The table below lists the volume per atom and density of 18 crystals of space group Cm, all calculated with PBE in GPAW 26.7.0.

\begin{tabular}{lrr}
\hline
crystal & volume per atom (Å³) & density (g/cm³) \\
\hline
HfGePb2N4 & 16.825 & 8.902 \\
TiNb5C5 & 12.030 & 7.184 \\
ZnCdHg3Te4Se & 33.692 & 6.747 \\
AlB3Bi2As2 & 19.612 & 6.638 \\
Sn2Bi2Se5 & 30.562 & 6.340 \\
Ge3Sn8C3 & 24.156 & 5.910 \\
Ge2SnTe2Se & 28.042 & 5.903 \\
Cd4Te3Se & 34.257 & 5.522 \\
Pt2Sn2SeS7 & 23.334 & 5.521 \\
ZrSiGe2 & 20.292 & 5.412 \\
In4As3P & 28.588 & 5.191 \\
AlGaIn4Sb3As3 & 30.637 & 5.176 \\
Ge7Sn & 25.406 & 5.124 \\
Cd2SeS & 27.686 & 5.036 \\
HfTi2Si3C6 & 12.351 & 4.824 \\
Cu2As2TeSe2S3 & 25.903 & 4.222 \\
Si7GeC2 & 16.200 & 3.006 \\
Si10GeSn & 21.869 & 2.988 \\
\hline
\end{tabular}

Of all the crystals in the table, HfGePb2N4 has the highest density, at 8.902 g/cm³, and Si10GeSn has the lowest, at 2.988 g/cm³. There is no evident pattern connecting the density with the volume per atom among these crystals. Density follows directly from two numbers: the average mass of an atom and the space each atom occupies. Dividing the first, in u, by the second, in Å³, and multiplying by 1.6605 yields the density in g/cm³.